Calculated volume per atom and density for crystals that contain platinum

We calculate the volume per atom and density of 13 crystals that contain platinum with PBE, running VASP, and collect the results in this table. The mean atomic mass column needs only the formula of each crystal, not a calculation.

| crystal | structure | volume per atom (Å³) | mean atomic mass (u) | density (g/cm³) |
|---|---|---|---|---|
| Au2PdPt12 | C2/m | 15.86 | 189.4 | 19.8 |
| Ta5NbPtIr | Pmm2 | 17.34 | 173.1 | 16.6 |
| PdPt3BiSb7 | R3 | 23.85 | 146.1 | 10.2 |
| Pt2Ir2Si3Ge | Pm | 15.30 | 116.4 | 12.6 |
| CoCuPt | half-Heusler | 15.03 | 105.9 | 11.7 |
| MnFe4Pd3Pt2 | Pm | 14.12 | 98.8 | 11.6 |
| Ga4AgPt | P4/mmm | 19.89 | 97.0 | 8.1 |
| MnGaNiPt | F-43m | 13.78 | 94.6 | 11.4 |
| Al4NiPt2Ru | Pmmm | 13.73 | 82.2 | 9.9 |
| Fe3Ni3Pt | R3m | 12.24 | 77.0 | 10.4 |
| Sr2Pt3O8 | R-3m | 14.74 | 68.3 | 7.7 |
| ZnCdPt2F12 | P-1 | 14.11 | 49.7 | 5.9 |
| ZnPtF6 | R-3 | 13.26 | 46.8 | 5.9 |

- The table's largest volume per atom belongs to PdPt3BiSb7 (23.85 Å³), its smallest to Fe3Ni3Pt (12.24 Å³).
- The mean atomic mass and the volume per atom tend to rise together: a higher mean atomic mass usually comes with a larger volume per atom.
- Pt2Ir2Si3Ge and Ga4AgPt run against this tendency: Pt2Ir2Si3Ge has the higher mean atomic mass (116.4 u against 97.0 u), yet its volume per atom is smaller (15.30 Å³ against 19.89 Å³).
- MnFe4Pd3Pt2 and Ga4AgPt have nearly the same mean atomic mass (98.8 u and 97.0 u) but clearly different volumes per atom (14.12 Å³ and 19.89 Å³).
- The mean volume per atom is 13.25 Å³ among the 3 crystals that contain nickel and 16.35 Å³ among the others.